I ran PBE+D3(BJ) calculations in VASP for 8 point defects in crystals that contain niobium. The table gives their distance to the site's neighbours, change in volume per atom and density of states near the Fermi level.

```
crystal    crystal structure                                                              defect  mean distance to neighbours (Å)  change in volume (%)  DOS within 0.4 eV of the Fermi level (states/eV per atom)
NbSbS4                 P-6m2                                           I-doped, cell of 24 atoms                            3.195                   5.6                                                      0.552
NbW2MoS8               P-6m2                                                            3.12% Sb                            2.929                   1.1                                                      0.169
NbSnS4                 P-3m1                                                              25% Sb                            2.928                   7.8                                                      0.372
NbS2               CdI2 type  Br-doped, +1% biaxial strain in the (0001) plane, cell of 27 atoms                            2.720                   1.6                                                      0.398
NbWSe4                 P-6m2                                          As-doped, cell of 24 atoms                            2.591                  -0.6                                                      0.435
NbWMo2Se8               P3m1                                                            16.7% Al                            2.581                   0.8                                                      0.407
NbMoSe4                P-6m2                                                            6.25% Cl                            2.551                  -0.3                                                      0.299
NbSnSeS3                P3m1                                           W-doped, cell of 24 atoms                            2.490                   0.4                                                      0.318
```

Crystals with a larger change in volume per atom mostly have a larger distance to the site's neighbours as well. It is a tendency, not a strict rule. W-doped NbSnSeS3 and As-doped NbWSe4 go against this. W-doped NbSnSeS3 has the larger change in volume per atom, 0.4 % against -0.6 %. Yet its distance to the site's neighbours is smaller, 2.490 Å against 2.591 Å. For change in volume per atom, NbSnS4 with 25% Sb is at the top with 7.8 %. As-doped NbWSe4 is at the bottom with -0.6 %. 4 crystals in the table contain selenium. Their mean change in volume per atom is 0.1 %, against 4.0 % for the others.